Crystals that contain iron: degree of spin polarisation near the Fermi level and mean nearest-neighbour distance

Each row holds one of 10 crystals that contain iron, together with its degree of spin polarisation near the Fermi level and mean nearest-neighbour distance. The values come from r2SCAN calculations run in VASP.

| crystal | structure | degree of spin polarisation (%) | mean nearest-neighbour distance (Å) |
|---|---|---|---|
| FeCO3 | R-3c | 100.0 | 1.4592 |
| BaHfFe2O6 | P4/mmm | 60.7 | 2.0452 |
| BaFe2SnO6 | P4/mmm | 36.0 | 2.0866 |
| FeGe | NiAs type | 24.1 | 2.4381 |
| FeCo | WC type | 75.0 | 2.4790 |
| FeNi2Pt | P-3m1 | 70.8 | 2.4980 |
| CaFeSbF | P4/nmm | 56.2 | 2.5007 |
| MnFe2CoPt2 | P4/mmm | 36.5 | 2.5682 |
| Mn2Zn4FePt | Pmmm | 39.9 | 2.6570 |
| FePd | P4/mmm | 59.8 | 2.6770 |

Of all entries, FePd has the largest mean nearest-neighbour distance (2.6770 Å) and FeCO3 the smallest (1.4592 Å). As far as this table goes, degree of spin polarisation near the Fermi level does not follow mean nearest-neighbour distance in any clear way. FeGe and FeCo have nearly the same mean nearest-neighbour distance (2.4381 Å and 2.4790 Å) but clearly different degree of spin polarisation near the Fermi level: 24.1 % against 75.0 %.